Films that contain cadmium: minimum direct gap and electron affinity

We consider here 6 films that contain cadmium, whose minimum direct gap and electron affinity were computed with PBE in PySCF 2.15.1 and are listed in the table that follows.

```
crystal          crystal structure                    film  minimum direct gap (eV)  electron affinity (eV)
Tl2CdSnTe4(100)              I-42m                  13.0 Å                    0.886                     4.5
Cd2TeSe(10-10)                   –  8 Å, Te at the surface                    1.041                     4.0
CdSe(10-10)                      –  8 Å, Se at the surface                    1.379                     4.4
Cd2SeS(11-20)                 P3m1                   8.6 Å                    1.722                     4.3
ZnCd2S3(100)                 I-4m2                   6.1 Å                    1.866                     3.9
CdSnTeSe(11-20)                R3m                   4.3 Å                    1.962                     3.3
```

The minimum direct gap and the electron affinity broadly move in opposite directions: where the one is larger, the other is usually smaller. Compare CdSe(10-10) with Cd2TeSe(10-10). With 1.379 eV against 1.041 eV, CdSe(10-10) has a larger minimum direct gap, yet its electron affinity of 4.4 eV is larger than the 4.0 eV of Cd2TeSe(10-10). At 4.5 eV, the electron affinity of Tl2CdSnTe4(100) is the largest in the table, whereas that of CdSnTeSe(11-20), at 3.3 eV, is the smallest.